This table collects calculated volume per atom, density and bulk modulus for 6 crystals that contain selenium. The calculations were carried out in VASP with PBE+D3(BJ). The column for mean atomic mass follows from the formula alone and did not need any calculation.

| crystal | structure | volume per atom (Å³) | mean atomic mass (u) | density (g/cm³) | bulk modulus (GPa) |
|---|---|---|---|---|---|
| GaSe | P6_3/mmc | 24.530 | 74 | 5.03 | 31.1 |
| Zr2Se3S | P-3m1 | 23.730 | 75 | 5.26 | 37.8 |
| WMoSe2S2 | P-6m2 | 18.504 | 84 | 7.51 | 60.9 |
| ReSeS | P6_3mc | 17.897 | 99 | 9.19 | 56.0 |
| GaIn3Te2Se2 | P3m1 | 30.737 | 103 | 5.59 | 25.8 |
| Hf2TeSeS2 | P3m1 | 23.938 | 105 | 7.26 | 35.0 |

GaIn3Te2Se2 comes out with the largest volume per atom in the table, 30.737 Å³, whilst ReSeS has the smallest volume per atom, 17.897 Å³. Crystals whose bulk modulus is higher mostly turn out to have a smaller volume per atom. One exception concerns WMoSe2S2 and ReSeS. The bulk modulus is higher for WMoSe2S2 (60.9 GPa) than for ReSeS (56.0 GPa), while the volume per atom of WMoSe2S2, at 18.504 Å³, is larger than that of ReSeS, at 17.897 Å³.